We consider 21 crystals with the zinc-blende structure. Their lattice parameter a and density were calculated at the HSE06 level with VASP 6.6.1 and are listed in the table. The mean atomic mass needs no calculation, since it follows from the chemical formula alone.

| crystal | a (Å) | mean atomic mass (u) | density (g/cm³) |
|---|---|---|---|
| InP | 5.91 | 73 | 4.70 |
| CdSe | 6.15 | 96 | 5.46 |
| ZnS | 5.43 | 49 | 4.05 |
| AuW | 5.76 | 190 | 13.21 |
| CuI | 6.10 | 95 | 5.58 |
| CdS | 5.89 | 72 | 4.69 |
| HgS | 5.94 | 116 | 7.38 |
| PtSe | 5.62 | 137 | 10.24 |
| CuCl | 5.44 | 49 | 4.09 |
| AgCl | 6.05 | 72 | 4.30 |
| NiO | 4.45 | 37 | 5.64 |
| BP | 4.52 | 21 | 3.01 |
| BeSe | 5.14 | 44 | 4.29 |
| HgSe | 6.20 | 140 | 7.79 |
| CdTe | 6.56 | 120 | 5.64 |
| BN | 3.60 | 12 | 3.54 |
| InAs | 6.11 | 95 | 5.53 |
| ZnSe | 5.70 | 72 | 5.17 |
| WC | 4.66 | 98 | 12.84 |
| HgTe | 6.58 | 164 | 7.64 |
| BeTe | 5.64 | 68 | 5.06 |

The density and the mean atomic mass broadly rise together: a higher density usually goes with a higher mean atomic mass. An example that departs from the trend is NiO. Its density of 5.64 g/cm³ lies above the 4.70 g/cm³ of InP, yet its mean atomic mass is lower: 37 u against 73 u. The lower density of InP compared with NiO, despite its heavier atoms, follows from the volume per atom. Each atom in InP occupies 25.8 Å³, while in NiO it occupies only 11.0 Å³, and since density is mean atomic mass over volume per atom, this outweighs the difference in mass.